Below you'll find minimum direct gap, density and mean nearest-neighbour distance for 10 crystals that contain bismuth. These are calculated values (r2SCAN+D4, run in VASP).

| crystal | structure | minimum direct gap (eV) | density (g/cm³) | mean nearest-neighbour distance (Å) |
|---|---|---|---|---|
| BiClO | P4/nmm | 3.44 | 7.7 | 2.565 |
| Cd3Bi2S2Cl8 | C2/m | 3.12 | 4.7 | 2.601 |
| BiSBr | Pnma | 2.38 | 6.4 | 2.748 |
| AgBiO2 | R-3m | 2.34 | 7.9 | 2.135 |
| LiBiO2 | P4mm | 2.03 | 7.4 | 2.043 |
| BiS2 | C2/m | 1.58 | 6.3 | 2.434 |
| Bi2TeO2 | I4/mmm | 1.45 | 9.6 | 2.552 |
| Bi2S3 | R-3m | 1.05 | 6.5 | 2.775 |
| Bi2Te3 | R-3m | 0.74 | 7.5 | 3.103 |
| Bi2Se3 | R-3m | 0.66 | 7.4 | 2.898 |

As far as this table goes, the density doesn't follow the mean nearest-neighbour distance in any consistent way. Going down the group in Bi2S3 6.5 g/cm³, Bi2Se3 7.4 g/cm³, Bi2Te3 7.5 g/cm³, the density rises with each step. Taking the 4 crystals that contain sulfur as one group, their mean density is 6.0 g/cm³, while the other crystals average 7.9 g/cm³. At the top end for density is Bi2TeO2 with 9.6 g/cm³. At the bottom is Cd3Bi2S2Cl8 with 4.7 g/cm³.